Using GPAW with TASK, the effective hole mass, effective electron mass and band gap were calculated for 10 crystals of three elements, and the results are collected in the table below. The crystal structures used here had been relaxed beforehand with a different method, PBE. It should be said that the mean atomic mass is taken from the formula and not from the calculations.

| crystal | structure | hole mass (mₑ) | electron mass (mₑ) | mean atomic mass (u) | band gap (eV) |
|---|---|---|---|---|---|
| GaAlSb2 | P-4m2 | 0.1 | 0.1 | 85.1 | 1.1 |
| ZnBeSe2 | I-42d | 0.4 | 0.2 | 58.1 | 4.0 |
| ZnHgS2 | P6_3mc | 0.4 | 0.2 | 82.5 | 1.5 |
| MgTlH3 | cubic perovskite | 0.5 | 0.3 | 46.3 | 2.1 |
| ZnBeS2 | I-42d | 0.5 | 0.4 | 34.6 | 4.4 |
| GaAlN2 | P-4m2 | 0.5 | 0.3 | 31.2 | 3.9 |
| TiPtSi | half-Heusler | 0.7 | 0.6 | 90.3 | 1.2 |
| ZnSiN2 | R3m | 0.9 | 0.3 | 30.4 | 1.6 |
| SrCN2 | R-3m | 1.1 | 0.8 | 31.9 | 5.8 |
| ZnBeO2 | I-42d | 1.3 | 0.4 | 26.6 | 4.0 |

- The effective electron mass ranges from 0.1 mₑ for GaAlSb2 up to 0.8 mₑ for SrCN2.
- As a rough trend, the effective hole mass is larger for crystals whose effective electron mass is larger.
- ZnBeS2 and ZnSiN2 go against this tendency. ZnBeS2 has the larger effective electron mass of the two (0.4 mₑ against 0.3 mₑ), but its effective hole mass (0.5 mₑ) is smaller than that of ZnSiN2 (0.9 mₑ).